Band gap, electron affinity and surface energy for a set of films with (101) faces

For 6 films with (101) faces, I calculated the band gap, electron affinity and surface energy with r2SCAN in VASP 6.6.1. The results are in the table below.

| crystal | crystal structure | film | band gap (eV) | electron affinity (eV) | surface energy (J/m²) |
|---|---|---|---|---|---|
| Bi2TeO2(101) | I4/mmm | 11.4 Å | 0.9 | 3.278 | 0.4 |
| TlSe(101) | I4/mcm | 5.4 Å | 1.2 | 4.446 | 0.2 |
| TlS(101) | I4/mcm | 10.2 Å | 1.5 | 3.597 | 0.3 |
| RbInTe2(101) | I4/mcm | 11.3 Å | 1.7 | 3.204 | 0.3 |
| ZrO2(101) | P4_2/nmc | 14.7 Å | 4.2 | 2.900 | 1.2 |
| SiO2(101) | P4_12_12 | 4.1 Å | 6.4 | 2.265 | 0.6 |

At 6.4 eV, the band gap of SiO2(101) is the largest in the table. That of Bi2TeO2(101), at 0.9 eV, is the smallest. Crystals with a larger band gap tend, on the whole, to have a smaller electron affinity.

An exception can be seen in TlSe(101), whose band gap (1.2 eV) is larger than that of Bi2TeO2(101) (0.9 eV), while its electron affinity (4.446 eV) is larger than that of Bi2TeO2(101) (3.278 eV). The 3 crystals that contain oxygen have a mean band gap of 3.8 eV, the others one of 1.5 eV.